**Table of calculated volume per atom, band gap, density and formation energy for crystals that contain lithium**

For 8 crystals that contain lithium, the volume per atom, band gap, density and formation energy were calculated with PBE. The calculations were performed with the unnamed code, and the results are collected in the table. Band gaps from PBE tend to be smaller than measured band gaps.

\begin{tabular}{lrrrrr}
\hline
crystal & structure & volume per atom (Å³) & band gap (eV) & density (g/cm³) & formation energy (eV/atom) \\
\hline
Li2GeO3 & Cmc2\_1 & 11.008 & 3.61 & 3.4 & -1.968 \\
Li2TaPO6 & R3 & 9.096 & 3.58 & 5.9 & -2.290 \\
K2NaLiAu4S4 & Imm2 & 27.471 & 2.13 & 5.2 & -0.690 \\
LiSbSe2 & Pmmn & 23.712 & 0.30 & 5.0 & -0.634 \\
LiZr4CuS8 & F-43m & 20.747 & 0.00 & 4.0 & -1.466 \\
LiZrNbAg & Pmm2 & 18.300 & 0.00 & 6.8 & 0.188 \\
Na2LiTlTe3 & P4/mmm & 34.388 & 0.00 & 4.4 & -0.503 \\
Li2MnCoP2 & P-4m2 & 13.464 & 0.00 & 3.9 & -0.686 \\
\hline
\end{tabular}

In general, a larger band gap is accompanied by a lower formation energy. An exception to this trend is LiSbSe2: its band gap is larger than that of LiZr4CuS8 (0.30 eV vs 0.00 eV), yet its formation energy is higher (−0.634 eV/atom vs −1.466 eV/atom).